Calculated density of states near the Fermi level and density for crystals that contain carbon

I calculated the density of states near the Fermi level and density of 15 crystals that contain carbon with PBEsol, using GPAW, and the table lists the results. The column of mean atomic mass needs no calculation, since the formula fixes it.

```
crystal,structure,mean atomic mass (u),DOS within 0.2 eV of the Fermi level (states/eV per atom),density (g/cm³)
Ge7C,P-43m,65.05,0.10,5.4
Lu3InC,Pm-3m,130.35,0.13,10.3
GePb2C,Cm,124.76,0.16,8.6
SnGeSiC,Cm,57.86,0.31,5.4
Sc3CoC4,Immm,30.23,0.38,4.7
Nb2GaC,P6_3/mmc,66.89,0.42,7.9
Nb2VC3,P-3m1,45.46,0.42,7.3
Ti4Al2CN,P-3m1,33.93,0.45,4.2
TiNbCN,P-6m2,41.70,0.45,5.8
VRuCN,P3m1,44.51,0.51,8.1
VSiC2,R3m,25.76,0.52,3.9
TaMnC2,Amm2,64.98,0.55,11.7
Ti4CN2,I-4m2,33.07,0.66,5.1
CdNi3C,Pm-3m,60.10,0.81,9.0
VCr5C4,P-3m1,35.90,0.90,6.3
```

The highest density in the table belongs to TaMnC2 (11.7 g/cm³), the lowest to VSiC2 (3.9 g/cm³). A higher density mostly goes with a higher mean atomic mass in this table.

The tendency does not hold for VRuCN and Ge7C: with 8.1 g/cm³ the density of VRuCN is higher than the 5.4 g/cm³ of Ge7C, while the mean atomic mass of VRuCN, 44.51 u, is lower than that of Ge7C, 65.05 u. The lower density of Ge7C comes from its larger volume per atom, 19.83 Å³ compared with 9.13 Å³ for VRuCN, which outweighs the heavier atoms. Averaged over the 3 crystals that contain titanium, the density comes to 5.0 g/cm³, against 7.4 g/cm³ for the rest.